Computed maximum shift of a host atom and defect formation energy of point defects in crystals that contain selenium

Below are 13 point defects in crystals that contain selenium. For each, the maximum shift of a host atom and defect formation energy were calculated with PET-OMat-S, using UPET.

```json
[
  {"crystal": "MnGa2Se4", "crystal structure": "I-42m", "defect": "H interstitial, cell of 29 atoms", "max. shift of a host atom (Å)": 0.24, "defect formation energy (eV)": 0.71},
  {"crystal": "ScSb3Te4Se2", "crystal structure": "–", "defect": "Te-on-Se antisite (3-fold site), sheet, cell of 20 atoms", "max. shift of a host atom (Å)": 0.18, "defect formation energy (eV)": 0.52},
  {"crystal": "Sb2As2Te3Se3", "crystal structure": "–", "defect": "As-on-Se antisite (next to 1 Sb), sheet, cell of 30 atoms", "max. shift of a host atom (Å)": 0.27, "defect formation energy (eV)": 0.91},
  {"crystal": "Cd3Se2S", "crystal structure": "Cm", "defect": "Cd vacancy (site 5 of 6), cell of 23 atoms", "max. shift of a host atom (Å)": 0.20, "defect formation energy (eV)": 3.32},
  {"crystal": "Zr2SeC", "crystal structure": "R-3m", "defect": "Se-on-C antisite, cell of 28 atoms", "max. shift of a host atom (Å)": 0.27, "defect formation energy (eV)": 1.01},
  {"crystal": "Sr4Se3S", "crystal structure": "Pm-3m", "defect": "S interstitial, cell of 33 atoms", "max. shift of a host atom (Å)": 1.01, "defect formation energy (eV)": 0.90},
  {"crystal": "CdCu2GeSe4", "crystal structure": "I-42m", "defect": "Se vacancy, cell of 31 atoms", "max. shift of a host atom (Å)": 0.72, "defect formation energy (eV)": 1.63},
  {"crystal": "CdSe", "crystal structure": "wurtzite", "defect": "Se interstitial, cell of 37 atoms", "max. shift of a host atom (Å)": 1.31, "defect formation energy (eV)": 2.66},
  {"crystal": "NiSe", "crystal structure": "R3m", "defect": "Se-on-Ni antisite, cell of 30 atoms", "max. shift of a host atom (Å)": 0.25, "defect formation energy (eV)": 1.53},
  {"crystal": "MgCdSe2", "crystal structure": "R3m", "defect": "Cd-on-Mg antisite, cell of 28 atoms", "max. shift of a host atom (Å)": 0.08, "defect formation energy (eV)": 1.25},
  {"crystal": "PtTeSe", "crystal structure": "P3m1", "defect": "Te vacancy, cell of 26 atoms", "max. shift of a host atom (Å)": 0.08, "defect formation energy (eV)": 1.78},
  {"crystal": "GaMo4Se4S4", "crystal structure": "Cm", "defect": "Ga interstitial, cell of 27 atoms", "max. shift of a host atom (Å)": 0.22, "defect formation energy (eV)": 2.12},
  {"crystal": "AlAgSe2", "crystal structure": "I-42d", "defect": "Se interstitial, cell of 33 atoms", "max. shift of a host atom (Å)": 1.44, "defect formation energy (eV)": 1.62}
]
```

The defect formation energy spans a range from 0.52 eV for the Te-on-Se antisite in ScSb3Te4Se2 to 3.32 eV for the Cd vacancy in Cd3Se2S. Here the maximum shift of a host atom does not follow the defect formation energy in any clear way. The 4 crystals that contain cadmium have a mean defect formation energy of 2.21 eV. For the others, the mean is 1.23 eV. Compare the Se vacancy in CdCu2GeSe4 and the Se interstitial in AlAgSe2. Their defect formation energy is nearly the same, 1.63 eV and 1.62 eV. Their maximum shift of a host atom, however, differs clearly: 0.72 Å and 1.44 Å.